Table of minimum direct gap and effective electron mass for crystals of space group C2/m

We have now calculated the minimum direct gap and effective electron mass for 9 crystals of space group C2/m, using WC in SIESTA, and the results are collected in the table. Before these calculations, we relaxed all structures with PBE. The mean atomic mass is not a calculated result. It follows directly from the formula.

| crystal | minimum direct gap (eV) | mean atomic mass (u) | electron mass (mₑ) |
|---|---|---|---|
| YAlSi2O7 | 4.71 | 25.82 | 0.5 |
| AlInCu2O4 | 1.00 | 41.61 | 0.5 |
| Sr2MgB2O6 | 4.48 | 28.83 | 0.5 |
| Ba2LaNbS6 | 0.63 | 69.88 | 0.4 |
| Lu2O3 | 3.90 | 79.59 | 0.4 |
| Al2O3 | 4.57 | 20.39 | 0.4 |
| ZrHfSn2O8 | 1.80 | 52.93 | 0.3 |
| ZnSnO3 | 1.60 | 46.42 | 0.2 |
| Ga2O3 | 1.81 | 37.49 | 0.2 |

As a rough rule here, the higher the mean atomic mass, the smaller the minimum direct gap. The trend does not hold for Lu2O3 compared with AlInCu2O4. With 79.59 u against 41.61 u, Lu2O3 has the higher mean atomic mass, but its minimum direct gap of 3.90 eV is larger than that of AlInCu2O4, which is 1.00 eV. None of the other crystals reaches the minimum direct gap of YAlSi2O7, which is 4.71 eV, and none goes below that of Ba2LaNbS6, which is 0.63 eV.